This table covers 12 crystals of space group P-6m2. Its columns give the effective electron mass, density and minimum direct gap. The numbers come from r2SCAN calculations run in GPAW.

| crystal | electron mass (mₑ) | density (g/cm³) | minimum direct gap (eV) |
|---|---|---|---|
| BaAs | 0.199 | 4.787 | 1.1 |
| Mg4As2Se | 0.164 | 2.839 | 1.2 |
| BeAl2P2S | 0.360 | 2.324 | 1.3 |
| RbZnCO3F | 0.409 | 4.123 | 1.7 |
| Y2BeP2S | 0.606 | 3.103 | 1.7 |
| SrAgCO3F | 0.750 | 4.339 | 2.3 |
| Ca3ZnO4 | 0.411 | 3.388 | 2.8 |
| NaZnCO3F | 0.447 | 3.575 | 2.9 |
| Cs3HBr2 | 0.441 | 3.530 | 3.5 |
| KSrCO3F | 0.612 | 3.057 | 4.7 |
| Cs3Br2F | 0.434 | 3.926 | 4.7 |
| Cs3Br2Cl | 0.410 | 3.526 | 5.0 |

We looked for a connection between the effective electron mass and the density. In this table, none is clearly visible. The density is highest for BaAs. Its value is 4.787 g/cm³. The density is lowest for BeAl2P2S. Its value is 2.324 g/cm³.